Calculated band gap and volume per atom of crystals that contain barium

For 6 crystals that contain barium, the table gives the band gap and volume per atom. The calculations used AM05 as implemented in SIESTA. The mean atomic mass is not a calculated result. It follows from the formula.

| crystal | structure | mean atomic mass (u) | band gap (eV) | volume per atom (Å³) |
|---|---|---|---|---|
| Ba2PCl | R-3m | 85.3 | 1.5 | 35.166 |
| Ba3BiN | P6_3/mmc | 127.0 | 0.7 | 33.632 |
| BaCl2 | Pnma | 69.4 | 5.3 | 29.327 |
| BaTiS3 | P4mm | 56.3 | 0.0 | 22.016 |
| Ba2LaTaO6 | P4/mmm | 69.1 | 0.0 | 16.442 |
| Ba2ZrTiO6 | Fm-3m | 51.0 | 2.3 | 13.590 |

We find no clear link between the volume per atom and the band gap here.

Calculated with AM05, band gaps are usually smaller than in measurements.